Crystals that contain titanium: net spin moments per atom

We calculated net spin moments per atom for 6 crystals that contain titanium. The method was PBE. The program was the unnamed code. The results are listed below. The crystal structures were relaxed with PBEsol before these calculations. Mean atomic masses were not calculated by the method. They are taken from the formula.

\begin{tabular}{lrrr}
\hline
crystal & structure & net moment per atom (μB) & mean atomic mass (u) \\
\hline
TiCo2Cu & P3m1 & 0.75 & 57.32 \\
TiCo2Pt2Ge & P-6m2 & 0.33 & 104.75 \\
BaTiGa4 & P6/mmm & 0.21 & 77.35 \\
HfTiV2O8 & Pmmm & 0.17 & 38.02 \\
HfTiNbVO8 & Pmmm & 0.15 & 41.52 \\
Ti2Al8NiCu & P4/mmm & 0.07 & 36.15 \\
\hline
\end{tabular}

The net spin moment per atom ranges from 0.07 μB for Ti2Al8NiCu to 0.75 μB for TiCo2Cu. Where the mean atomic mass is higher, the net spin moment per atom is usually larger too. Compare TiCo2Pt2Ge with TiCo2Cu. The mean atomic mass of TiCo2Pt2Ge, 104.75 u, is higher than the 57.32 u of TiCo2Cu. The net spin moment per atom of TiCo2Pt2Ge, 0.33 μB, is smaller than the 0.75 μB of TiCo2Cu. This goes against the tendency.